### Computed formation energy, density and mean nearest-neighbour distance of selected crystals of space group P-3m1 that contain nitrogen

The following entries cover 16 crystals of space group P-3m1 that contain nitrogen. Their formation energy, density and mean nearest-neighbour distance are calculated values, obtained with PET-OMAD-S in UPET. The column of mean atomic mass is fixed by the formula of each crystal and is not a computed result.

| crystal | mean atomic mass (u) | formation energy (eV/atom) | density (g/cm³) | mean nearest-neighbour distance (Å) |
|---|---|---|---|---|
| Al5InN6 | 27.8 | −1.057 | 5.14 | 2.06 |
| HfV2N3 | 53.7 | −1.401 | 9.39 | 2.10 |
| Ti3CN2 | 30.6 | −1.657 | 5.37 | 2.10 |
| Ti3WN4 | 47.9 | −1.378 | 8.29 | 2.13 |
| YAl2N3 | 30.8 | −1.329 | 4.99 | 2.14 |
| WMo3N4 | 66.0 | −0.536 | 11.10 | 2.15 |
| TaMo3N4 | 65.6 | −0.745 | 10.89 | 2.16 |
| ZrNbN2 | 53.0 | −1.571 | 7.93 | 2.22 |
| Zr2NbN3 | 52.9 | −1.707 | 7.75 | 2.24 |
| Hf3CN2 | 95.9 | −1.688 | 13.65 | 2.25 |
| Hf2TaC2N | 96.0 | −1.293 | 13.87 | 2.25 |
| Ti8Mo4CN3 | 51.3 | −0.819 | 6.63 | 2.26 |
| Ti4Al2CN | 33.9 | −1.031 | 4.26 | 2.26 |
| Zr3CN2 | 52.3 | −1.672 | 7.17 | 2.28 |
| Y2AlN3 | 41.1 | −1.534 | 5.57 | 2.28 |
| LaSc2N3 | 45.1 | −1.650 | 5.68 | 2.32 |

Across the table, the mean nearest-neighbour distance does not follow the formation energy in any evident way. Descending a group in one element gives the series Ti3CN2 2.10 Å, Zr3CN2 2.28 Å, Hf3CN2 2.25 Å, yet the mean nearest-neighbour distance follows no single direction.

It should be borne in mind that calculations of this sort cannot establish whether all of these crystals can be made. Some exist only on paper.